## The outward shift of the neighbours and density of states near the Fermi level of point defects in crystals that contain magnesium, calculated

The table gives outward shift of the neighbours and density of states near the Fermi level for 9 point defects in crystals that contain magnesium, calculated with r2SCAN in VASP 6.6.1.

| crystal | crystal structure | defect | mean outward shift of neighbours (Å) | DOS within 0.4 eV of the Fermi level (states/eV per atom) |
|---|---|---|---|---|
| MgAlB4 | Immm | B vacancy, cell of 23 atoms | 0.13 | 0.143 |
| MgPd5P | P4/mmm | Mg-on-Pd antisite (12-fold site), cell of 28 atoms | 0.01 | 0.233 |
| Mg5Hg3 | P6_3/mcm | Hg-on-Mg antisite (5-fold site), cell of 32 atoms | -0.05 | 0.282 |
| Mg2Au3 | P-3m1 | Au-on-Mg antisite, cell of 30 atoms | -0.01 | 0.301 |
| Mg14AgSb | P-6m2 | Mg vacancy (next to 2 Ag and 10 Mg), cell of 31 atoms | -0.07 | 0.373 |
| LaMgNi4 | F-43m | Mg-on-Ni antisite, cell of 24 atoms | 0.05 | 0.704 |
| MgHf | R-3m | Hf vacancy, cell of 31 atoms | 0.01 | 0.757 |
| BaMg2 | P6_3/mmc | Mg vacancy (12-fold site), cell of 35 atoms | 0.02 | 0.779 |
| MgSc7 | P-6m2 | Sc vacancy (site 2 of 3), cell of 23 atoms | 0.01 | 1.632 |

The Sc vacancy in MgSc7 has the highest density of states near the Fermi level in the table, at 1.632 states/eV per atom, and the B vacancy in MgAlB4 the lowest, at 0.143 states/eV per atom. Knowing the density of states near the Fermi level of a crystal in this table says little about its outward shift of the neighbours.